Collected here are the density, Fermi velocity and lattice parameter c of 8 crystals of the CdI2 type, as obtained from rev-vdW-DF2 calculations in CP2K. Derived from the formula alone, the mean atomic mass is not a calculated result.

| crystal | mean atomic mass (u) | density (g/cm³) | mean Fermi velocity (×10⁵ m/s) | c (Å) |
|---|---|---|---|---|
| TiS2 | 37.3 | 3.29 | 2.98 | 5.6685 |
| NbO2 | 41.6 | 5.41 | 2.31 | 4.6937 |
| TiSe2 | 68.6 | 5.24 | 3.75 | 6.0386 |
| GeSe2 | 76.9 | 5.45 | 3.21 | 6.0313 |
| CoTe2 | 104.7 | 7.38 | 5.13 | 5.6638 |
| PdTe2 | 120.5 | 7.76 | 6.55 | 5.3071 |
| HfTe2 | 144.6 | 7.77 | 3.93 | 6.7753 |
| NbW2 | 153.5 | 15.46 | 7.90 | 2.7740 |

In most cases, a crystal with a higher Fermi velocity also has a higher mean atomic mass. TiS2 and NbO2 run against this tendency: the Fermi velocity of TiS2 is higher (2.98 ×10⁵ m/s against 2.31 ×10⁵ m/s), yet its mean atomic mass is lower (37.3 u against 41.6 u). Of all the entries, NbW2 reaches the highest Fermi velocity and NbO2 the lowest Fermi velocity, at 7.90 ×10⁵ m/s and 2.31 ×10⁵ m/s respectively.